The values in the table are not measured but calculated: minimum direct gaps for 8 crystals that contain tin, obtained with RPBE in PySCF 2.15.1. These calculations start from structures that had already been relaxed with PBEsol. No calculation is needed for the mean atomic mass, which is determined by the formula alone.

```
crystal                    mean atomic mass (u)  minimum direct gap (eV)
ZrTiSn2O6 (P4mm)                           47.3                     2.44
SnO2 (P6_322)                              50.2                     2.14
SnC (wurtzite)                             65.4                     1.82
SnC (zinc blende)                          65.4                     1.81
SnC (P3m1)                                 65.4                     1.79
SnC (P6_3mc)                               65.4                     1.79
ZrHfSn2O6 (P4/mmm)                         60.3                     1.77
TiSnO3 (cubic perovskite)                  42.9                     1.14
```

The minimum direct gap ranges from 1.14 eV for TiSnO3 up to 2.44 eV for ZrTiSn2O6. In this table, the mean atomic mass and the minimum direct gap show no clear relation.